Density of states near the Fermi level and Fermi velocity of crystals that contain copper

We report here the density of states near the Fermi level and Fermi velocity of 8 crystals that contain copper, as calculated at the LDA level in CP2K. All calculations were carried out on structures relaxed beforehand with PBEsol.

| crystal | DOS within 0.2 eV of the Fermi level (states/eV per atom) | mean Fermi velocity (×10⁵ m/s) |
|---|---|---|
| CuAg (P3m1) | 0.283 | 11.38 |
| Cu3Si (Fm-3m) | 0.219 | 11.15 |
| AlCu (WC type) | 0.237 | 8.46 |
| CoCuSn2 (P-3m1) | 0.644 | 5.31 |
| Ti2InCu (I4/mmm) | 1.233 | 3.41 |
| CuO (P4_2/mmc) | 0.531 | 3.13 |
| TiAlCu (I4mm) | 0.702 | 3.06 |
| ZrCu (Cmcm) | 0.960 | 2.37 |

In general, the Fermi velocity tends to be lower where the density of states near the Fermi level is higher. This tendency is not without exceptions. Ti2InCu has a higher density of states near the Fermi level than TiAlCu (1.233 states/eV per atom against 0.702 states/eV per atom), yet its Fermi velocity is higher (3.41 ×10⁵ m/s against 3.06 ×10⁵ m/s).